Calculated quantities: lattice parameter a, density and lattice parameter b. Set: 8 crystals of space group Pm that contain phosphorus. Method: SCAN. Program: VASP. Unlike the other quantities, the mean atomic mass requires no calculation of the crystal. It is fixed by the formula.

```
crystal         a (Å)  density (g/cm³)  mean atomic mass (u)  b (Å)
Al3GaP4        6.3400            2.795                    34  3.860
Al2GaInP4      6.4599            3.491                    45  3.928
AlGaIn2P4      6.5728            4.111                    56  3.985
AlGaIn2As2P2   6.6677            4.662                    67  4.050
Al4SbAs2P      7.0352            3.593                    51  4.060
GaIn3P4        6.7002            4.634                    67  4.071
Al2GaIn5Sb2P6  7.1889            4.588                    70  4.149
GaIn3As3P      6.8818            5.325                    84  4.192
```

Of all entries, GaIn3As3P has the largest lattice parameter b, 4.192 Å, and Al3GaP4 the smallest, 3.860 Å. Crystals with a larger lattice parameter b mostly have a higher mean atomic mass as well. The tendency does not hold for Al4SbAs2P compared with AlGaIn2P4. Although the lattice parameter b of Al4SbAs2P is larger (4.060 Å against 3.985 Å), its mean atomic mass, 51 u, is lower than the 56 u of AlGaIn2P4. Mean lattice parameter b: 4.101 Å for the 3 crystals that contain arsenic, 3.999 Å for the remaining crystals.